### Calculated densities of states near the Fermi level for crystals of space group R-3m

Here are calculated densities of states near the Fermi level for 9 crystals of space group R-3m. The calculations were done with HSE06 in the unnamed code. The crystal structures were relaxed with r2SCAN before these calculations. The mean atomic mass is not a calculated result. It follows from the formula.

| crystal | DOS within 0.2 eV of the Fermi level (states/eV per atom) | mean atomic mass (u) |
|---|---|---|
| Ti5Al2C3 | 0.2 | 32.9 |
| Ti3C2 | 0.4 | 33.5 |
| MgGa3Ni4 | 0.3 | 58.5 |
| Hf2Al3Ni | 0.5 | 82.8 |
| Pd | 1.7 | 106.4 |
| Hf3C2 | 0.4 | 111.9 |
| BaHfAs2 | 0.1 | 116.4 |
| Pt4GeTe5 | 0.4 | 149.1 |
| Au | 0.3 | 197.0 |

Knowing the density of states near the Fermi level of a crystal here tells you little about its mean atomic mass. The highest density of states near the Fermi level in the table belongs to Pd (1.7 states/eV per atom), the lowest to BaHfAs2 (0.1 states/eV per atom).